**Data brief: maximum shift of a host atom and defect formation energy of point defects in crystals that contain carbon**

For 8 point defects in crystals that contain carbon, the maximum shift of a host atom and defect formation energy were calculated with PBEsol using the unnamed plane-wave code. The results are tabulated below.

| crystal | crystal structure | defect | max. shift of a host atom (Å) | defect formation energy (eV) |
|---|---|---|---|---|
| Y2CN2O2 | P6_3/mmc | O interstitial, cell of 43 atoms | 0.963 | 0.6 |
| HfSiC2 | P6_3mc | Si-on-C antisite (next to 1 Hf and 3 Si), +0.8% biaxial strain in the (0001) plane, cell of 32 atoms | 0.719 | 0.6 |
| Nb10Si6C | P-31m | Nb interstitial, cell of 35 atoms | 0.277 | 5.0 |
| ThAl4C4 | I4/m | Al vacancy, cell of 26 atoms | 0.183 | 6.0 |
| ScC | rock salt | Sc vacancy, cell of 53 atoms | 0.139 | 7.9 |
| Ti2CN | Pmmn | C vacancy, cell of 31 atoms | 0.119 | 0.9 |
| GePb4C3 | P-4m2 | Pb vacancy (next to 4 C), cell of 31 atoms | 0.104 | 3.9 |
| TaNb2C3 | P2/m | C vacancy (site 3 of 4), cell of 23 atoms | 0.049 | 0.5 |

The Sc vacancy in ScC had the highest defect formation energy, at 7.9 eV, and the C vacancy in TaNb2C3 the lowest, at 0.5 eV. In this set, the defect formation energy did not follow the maximum shift of a host atom in any clear way.